### Band gaps for a set of crystals that contain tellurium

The table lists the band gaps of 17 crystals that contain tellurium, calculated with HSEsol in VASP. The geometries used here had been relaxed with PBEsol. The mean atomic mass is not a calculated result but follows from the formula.

| crystal | mean atomic mass (u) | band gap (eV) |
|---|---|---|
| PdTe2 (Pa-3) | 121 | 0.000 |
| CrTe (NiAs type) | 90 | 0.000 |
| HgTe (rock salt) | 164 | 0.000 |
| CrPtTe2 (P-3m1) | 126 | 0.000 |
| Sn2TeS (Pm) | 99 | 0.000 |
| HgTe (P3_221) | 164 | 0.666 |
| HgZnTe2 (R3m) | 130 | 0.702 |
| BaHgTe2 (R-3m) | 148 | 0.777 |
| CdPbTeSe (P3m1) | 132 | 1.132 |
| FeTeS (Pmn2_1) | 72 | 1.176 |
| CdTe (zinc blende) | 120 | 1.434 |
| Zn2TeS (P-4m2) | 73 | 1.802 |
| KYTe2 (R-3m) | 96 | 1.875 |
| LiZnPTeSe3 (P1) | 67 | 1.925 |
| WMoTeO9 (P3m1) | 46 | 2.492 |
| Mg4TeSe2S (Pm) | 52 | 2.812 |
| MgTe (wurtzite) | 76 | 3.170 |

The 3 crystals that contain selenium have a mean band gap of 1.956 eV, the others one of 1.007 eV. In most cases, a larger band gap goes with a lower mean atomic mass. The tendency does not hold for CdPbTeSe and CrTe. The band gap of CdPbTeSe is larger, 1.132 eV against 0.000 eV, but its mean atomic mass, 132 u, is higher than that of CrTe, 90 u.